For this exercise we took 7 crystals of three elements and calculated their maximum zone-centre phonon frequency without LO shift and Debye temperature with PET-OMat-S, using UPET. The results are in the table. The mean atomic mass depended only on the formula, so it was not part of the calculated results.

| crystal | structure | max. phonon at Γ, no LO shift (cm⁻¹) | elastic Debye temperature (K) | mean atomic mass (u) |
|---|---|---|---|---|
| CdPbSe2 | P6_3mc | 201.7 | 110 | 119 |
| AlFeCo2 | P4/mmm | 363.4 | 543 | 50 |
| YCdGe | P6_3/mmc | 186.0 | 243 | 91 |
| Sn4Se3S5 | Cm | 292.4 | 254 | 73 |
| W3Mo2Si10 | C2/m | 428.7 | 603 | 68 |
| Ni4Si3Ge | Pm | 393.2 | 436 | 49 |
| Co6NiAg | P-6m2 | 278.9 | 414 | 65 |

Next we compared the Debye temperature with the maximum zone-centre phonon frequency without LO shift. Crystals with a higher Debye temperature mostly had a higher maximum zone-centre phonon frequency without LO shift as well, though not in every case. The trend breaks for AlFeCo2 and Ni4Si3Ge. Although the Debye temperature of AlFeCo2 is higher (543 K, compared with 436 K for Ni4Si3Ge), the maximum zone-centre phonon frequency without LO shift of AlFeCo2 is lower (363.4 cm⁻¹, compared with 393.2 cm⁻¹). The highest maximum zone-centre phonon frequency without LO shift in the table belonged to W3Mo2Si10, with 428.7 cm⁻¹, and the lowest to YCdGe, with 186.0 cm⁻¹.